**The distance to the site's neighbours and change in volume per atom of point defects in crystals that contain lithium as calculated**

Here we gather the calculated distance to the site's neighbours and change in volume per atom of 12 point defects in crystals that contain lithium. Every value was obtained with MACE-MPA-0 using MACE 0.3.16.

| crystal | crystal structure | defect | mean distance to neighbours (Å) | change in volume (%) |
|---|---|---|---|---|
| Li3Ag5 | P3m1 | 20% Zn | 2.8672 | -1.61 |
| LiI | NiAs type | S-doped, cell of 48 atoms | 2.4378 | -1.04 |
| Li3TlTe3 | Pm-3m | Pb-doped, cell of 56 atoms | 3.0516 | 0.23 |
| Li2NbBiO6 | R-3 | Zr-doped, cell of 40 atoms | 2.1055 | 0.62 |
| BaLi2MgP2O8 | P-3 | Si-doped, cell of 42 atoms | 1.6504 | 1.06 |
| SrLi2Nb2O7 | Cmcm | F-doped, cell of 24 atoms | 2.1619 | 1.19 |
| LiHg | CsCl type | Pb-doped, cell of 32 atoms | 2.9488 | 1.44 |
| Li3AlH6 | R-3 | Ge-doped, cell of 40 atoms | 1.7716 | 1.56 |
| LiAgF2 | P3m1 | Cd-doped, cell of 36 atoms | 2.2027 | 1.58 |
| LiZn3 | P6_3/mmc | 8.33% Ag | 2.7643 | 1.69 |
| LiTiS2 | P-3m1 | 12.5% As | 2.5778 | 2.68 |
| LiCoO2 | P4/mmm | 12.5% F | 2.1217 | 4.43 |

For this set of crystals, the distance to the site's neighbours and the change in volume per atom vary largely independently of one another. Of all the crystals in the table, LiCoO2 with 12.5% F has the largest change in volume per atom, at 4.43 %, whereas Li3Ag5 with 20% Zn has the smallest change in volume per atom, at -1.61 %. Zr-doped Li2NbBiO6 and LiCoO2 with 12.5% F have nearly the same distance to the site's neighbours, 2.1055 Å and 2.1217 Å, yet their change in volume per atom differs clearly, at 0.62 % and 4.43 % respectively.